Calculated lattice parameter a and maximum zone-centre phonon frequency without LO shift of crystals of space group P422

For 10 crystals of space group P422, the table gives lattice parameter a and maximum zone-centre phonon frequency without LO shift. The values come from PBEsol calculations that I run in VASP. No calculation goes into the mean atomic mass. The formula fixes it.

\begin{tabular}{lrrr}
\hline
crystal & mean atomic mass (u) & a (Å) & max. phonon at Γ, no LO shift (cm⁻¹) \\
\hline
ZrHfTi2Se8 & 83.1 & 6.50 & 291 \\
TiWTe8 & 125.3 & 6.45 & 242 \\
WGeTe8 & 127.7 & 6.42 & 171 \\
HfWTe8 & 138.3 & 6.48 & 181 \\
ZrWTe8 & 129.6 & 6.48 & 208 \\
ZrHfTi2O8 & 41.1 & 5.05 & 746 \\
ZrHfTi2S8 & 51.8 & 6.19 & 392 \\
WSnTe8 & 132.3 & 6.45 & 172 \\
TaNbSe8 & 90.6 & 5.89 & 264 \\
TaNbTe8 & 129.5 & 6.50 & 220 \\
\hline
\end{tabular}

Of all the crystals here, ZrHfTi2O8 comes out with the highest maximum zone-centre phonon frequency without LO shift (746 cm⁻¹), while WGeTe8 has the lowest (171 cm⁻¹). Crystals with a higher mean atomic mass mostly have a lower maximum zone-centre phonon frequency without LO shift, though not without exception.

Compare HfWTe8 with WGeTe8. The mean atomic mass is 138.3 u for HfWTe8 and 127.7 u for WGeTe8. The maximum zone-centre phonon frequency without LO shift is 181 cm⁻¹ and 171 cm⁻¹. So HfWTe8 has the higher mean atomic mass and yet the higher maximum zone-centre phonon frequency without LO shift. Of the crystals in the table, 6 contain tellurium. Their mean maximum zone-centre phonon frequency without LO shift is 199 cm⁻¹, against 423 cm⁻¹ for the others.